Crystals that contain titanium and their band gaps

The table below lists the band gaps of 16 crystals that contain titanium, calculated with G0W0@PBE in VASP 6.6.1. Structural relaxation preceded the calculations and was done with LDA. The mean atomic mass is not a result of the calculations but follows directly from the formula.

```
crystal           structure  band gap (eV)  mean atomic mass (u)
TiPtSi         half-Heusler            1.3                 90.34
TiSi3Ge4              P-43m            0.5                 52.83
ZrHf2TiO8             P-4m2            4.0                 52.01
Ba2ZrTiO6             Fm-3m            3.9                 50.97
Ba2ZrTiO6              P4mm            4.1                 50.97
HfTiO4               P2_1/c            3.8                 48.39
HfTiO4                   Pc            4.8                 48.39
HfTiO4                I-4m2            4.1                 48.39
NaTi2BiO6              P4mm            4.0                 42.37
HfTi3O8                P2/m            3.5                 37.51
SrTiO3     cubic perovskite            3.5                 36.70
SrTiO3               I4/mcm            3.6                 36.70
ZrTiO4                   Pc            4.7                 33.85
ZrTi3O8                  Pm            5.1                 30.23
TiO2               P4_2/mnm            3.2                 26.62
TiSiO4                 Cmmm            2.9                 23.32
```

No clear connection between mean atomic mass and band gap appears in these data.